The table below gives the mean nearest-neighbour distance, work function and density of states near the Fermi level for 10 films with (001) faces that contain iridium. All numbers come from PBEsol calculations run in VASP 6.6.1.

| crystal | crystal structure | film | mean nearest-neighbour distance (Å) | work function (eV) | DOS within 0.2 eV of the Fermi level (states/eV per atom) |
|---|---|---|---|---|---|
| CoIr(001) | C2/m | 17.3 Å | 2.5034 | 5.247 | 1.45 |
| Co2PtIr(001) | – | 9 Å, Ir at the surface | 2.4900 | 5.323 | 1.42 |
| CoIr2(001) | C2/c | 8.6 Å | 2.5700 | 5.513 | 1.33 |
| Ir3Ru2(001) | – | 10 Å, Ru at the surface | 2.6248 | 5.168 | 1.17 |
| Ir(001) | – | 10 Å, Ir at the surface | 2.6499 | 5.701 | 1.02 |
| TiIrSi2(001) | P2_1/m | 6.0 Å | 2.3883 | 4.923 | 0.84 |
| GaIr3Ge2(001) | – | 9 Å, Ga at the surface | 2.4555 | 4.494 | 0.50 |
| IrSi(001) | Pnma | 12.5 Å | 2.3942 | 4.866 | 0.47 |
| NiPd2IrGe2(001) | P-4m2 | 19.1 Å | 2.4538 | 4.792 | 0.46 |
| IrGe(001) | – | 9 Å, Ge at the surface | 2.4560 | 4.644 | 0.44 |

The table spans values of the work function from 4.494 eV to 5.701 eV. The top value is found for Ir(001). The bottom value is found for GaIr3Ge2(001). The work function and the density of states near the Fermi level seem to rise together. There may be exceptions to this.

One exception can be seen when Ir(001) is compared with CoIr(001). Ir(001) has the larger work function, 5.701 eV against 5.247 eV. But its density of states near the Fermi level is lower, 1.02 states/eV per atom against 1.45 states/eV per atom. A mean work function of 4.643 eV is found for the 3 crystals that contain germanium. The remaining crystals give a mean of 5.249 eV.